### Maximum shift of a host atom and density of states near the Fermi level for a set of point defects in crystals that contain titanium

For 18 point defects in crystals that contain titanium, the maximum shift of a host atom and density of states near the Fermi level below were calculated with PBEsol in VASP 6.6.1.

```
crystal    crystal structure                                               defect  max. shift of a host atom (Å)  DOS within 0.4 eV of the Fermi level (states/eV per atom)
TiBe12                I4/mmm          Be vacancy (12-fold site), cell of 25 atoms                           0.12                                                      0.221
TiTaSi4                 F222                  Ti-on-Ta antisite, cell of 36 atoms                           0.05                                                      0.274
HfTiC2                  R-3m                         Ti vacancy, cell of 27 atoms                           0.10                                                      0.279
TiNbMoSi6                 P2                  Mo-on-Ti antisite, cell of 36 atoms                           0.03                                                      0.329
TiNbCN                   R3m                          C vacancy, cell of 27 atoms                           0.15                                                      0.380
Hf2Ti6CN7             I4/mmm            N vacancy (site 1 of 3), cell of 31 atoms                           0.11                                                      0.382
TiRu               CsCl type                         Ru vacancy, cell of 31 atoms                           0.06                                                      0.384
HfTiN2                P4/mmm  N vacancy (next to 2 Hf and 4 Ti), cell of 31 atoms                           0.12                                                      0.396
Ti2NO                   R-3m                     N interstitial, cell of 29 atoms                           0.48                                                      0.405
Ti7WN8                 P-3m1           Ti vacancy (site 1 of 3), cell of 31 atoms                           0.21                                                      0.498
TiIrSi2               P2_1/m                         Ir vacancy, cell of 31 atoms                           0.27                                                      0.514
Ti2N                I4_1/amd                          N vacancy, cell of 29 atoms                           0.07                                                      0.585
TiS                NiAs type                          S vacancy, cell of 35 atoms                           0.05                                                      0.665
TiAl2                   Pmmn                         Ti vacancy, cell of 23 atoms                           0.22                                                      0.717
Ti5Ge3              P6_3/mcm           Ti vacancy (8-fold site), cell of 31 atoms                           0.09                                                      0.773
TiAl                  P4/mmm                  Ti-on-Al antisite, cell of 32 atoms                           0.04                                                      0.941
Ti3Ag               P6_3/mmc                     N interstitial, cell of 25 atoms                           0.04                                                      1.428
Ti                       fcc                         Ti vacancy, cell of 26 atoms                           0.04                                                      1.587
```

Of these, the N interstitial in Ti2NO has the largest maximum shift of a host atom (0.48 Å) and the Mo-on-Ti antisite in TiNbMoSi6 the smallest maximum shift of a host atom (0.03 Å). Across this table, density of states near the Fermi level and maximum shift of a host atom vary without a clear connection.